# Calculated density of states near the Fermi level, mean nearest-neighbour distance and density of crystals of space group Pm

Below are the density of states near the Fermi level, mean nearest-neighbour distance and density of 11 crystals of space group Pm. They were calculated with PBE. The program was VASP. The column for mean atomic mass needs no calculation. It is taken from the chemical formula.

| crystal | DOS within 0.2 eV of the Fermi level (states/eV per atom) | mean nearest-neighbour distance (Å) | mean atomic mass (u) | density (g/cm³) |
|---|---|---|---|---|
| Ti3WSi3Ge | 0.5 | 2.63 | 60.54 | 6.59 |
| ScNbNi2 | 0.8 | 2.62 | 63.81 | 6.89 |
| Mn3Ni3Sn2 | 0.7 | 2.55 | 72.29 | 8.45 |
| Ti2Al2Cu3Ag | 0.8 | 2.55 | 56.03 | 6.27 |
| PdPt3Ge4 | 0.3 | 2.52 | 122.77 | 12.10 |
| Pd4Pt2SiGe2 | 0.2 | 2.50 | 109.91 | 11.92 |
| Pd3RuSi2Ge2 | 0.3 | 2.47 | 77.72 | 8.42 |
| Ti3VSi4 | 0.6 | 2.47 | 38.36 | 4.40 |
| Ta2VMoP4 | 0.4 | 2.45 | 79.09 | 8.62 |
| Nb2FeCoS2 | 0.9 | 2.35 | 60.79 | 6.74 |
| MgPt3N3F3 | 0.3 | 1.92 | 70.86 | 8.44 |

In most cases, the crystal with the higher mean atomic mass has the lower density of states near the Fermi level. Compare Nb2FeCoS2 with Ti3VSi4. The mean atomic mass is higher for Nb2FeCoS2 (60.79 u against 38.36 u). The density of states near the Fermi level is higher for Nb2FeCoS2 (0.9 states/eV per atom against 0.6 states/eV per atom). This runs against the tendency. Nb2FeCoS2 has the highest density of states near the Fermi level in the table, at 0.9 states/eV per atom. Pd4Pt2SiGe2 has the lowest, at 0.2 states/eV per atom. PBE tends to overestimate volumes slightly. The densities it gives are thus slightly low.